Calculated band gaps of crystals that contain zirconium

For 9 crystals that contain zirconium, the band gaps were calculated with PBEsol. The calculations were performed with GPAW 26.7.0, and the results are collected in the table. The crystal structures were relaxed beforehand with r2SCAN. The column for the mean atomic mass contains no calculated results, since this quantity is determined by the formula.

| crystal | mean atomic mass (u) | band gap (eV) |
|---|---|---|
| ZrHf5C6 (C2/m) | 87.98 | 0.00 |
| Zr3Ge2PbC2 (Cmm2) | 81.27 | 0.00 |
| Zr2HfMoSi4 (Pm) | 71.15 | 0.00 |
| ZrHfO4 (Pmmn) | 55.62 | 4.01 |
| Sr3ZrHfTiO9 (Amm2) | 48.30 | 2.57 |
| Sr2ZrSnO6 (P4/mbm) | 48.12 | 2.77 |
| ZrNb3Si2C6 (P3m1) | 41.51 | 0.00 |
| SrCaZr2O6 (Imm2) | 40.61 | 3.66 |
| ZrSiGeO6 (P2) | 31.99 | 4.53 |

The band gaps and mean atomic masses in the table are broadly anticorrelated: crystals with a larger band gap mostly show a lower mean atomic mass. An exception to this trend is ZrHfO4: its band gap is larger than that of ZrNb3Si2C6 (4.01 eV vs 0.00 eV), yet its mean atomic mass is higher (55.62 u vs 41.51 u). The mean band gap amounts to 3.51 eV for the 5 crystals that contain oxygen and to 0.00 eV for all other crystals in the table.

Band gaps calculated with PBEsol are usually smaller than measured ones.